Maximum shift of a host atom, outward shift of the neighbours and density of states near the Fermi level for a set of indium vacancies

The maximum shift of a host atom, outward shift of the neighbours and density of states near the Fermi level were calculated for 7 indium vacancies. The method is PBEsol. The program is Quantum ESPRESSO.

| crystal | crystal structure | defect | max. shift of a host atom (Å) | mean outward shift of neighbours (Å) | DOS within 0.4 eV of the Fermi level (states/eV per atom) |
|---|---|---|---|---|---|
| InN | I4/mmm | In vacancy, −2.4% biaxial strain in the (001) plane, cell of 31 atoms | 0.185 | 0.144 | 0.419 |
| La3InC | Pm-3m | In vacancy, cell of 39 atoms | 0.079 | 0.079 | 0.792 |
| In2Ni | antifluorite | In vacancy, cell of 23 atoms | 0.115 | 0.071 | 0.462 |
| InTe | rock salt | In vacancy, cell of 31 atoms | 0.029 | 0.016 | 0.404 |
| ScNbInC | P-6m2 | In vacancy (next to 6 In and 6 Sc), cell of 31 atoms | 0.035 | 0.007 | 0.403 |
| InAg3 | P-3m1 | In vacancy, cell of 35 atoms | 0.106 | -0.059 | 0.303 |
| LiIn2Pt | Heusler | In vacancy, cell of 31 atoms | 1.026 | -0.491 | 0.288 |

The density of states near the Fermi level and the outward shift of the neighbours tend to rise together. A higher density of states near the Fermi level mostly goes with a larger outward shift of the neighbours. Compare the In vacancy in La3InC and the In vacancy in InN. The In vacancy in La3InC has a higher density of states near the Fermi level, 0.792 states/eV per atom against 0.419 states/eV per atom. Yet its outward shift of the neighbours is smaller, 0.079 Å against 0.144 Å. The density of states near the Fermi level is highest for the In vacancy in La3InC (0.792 states/eV per atom) and lowest for the In vacancy in LiIn2Pt (0.288 states/eV per atom).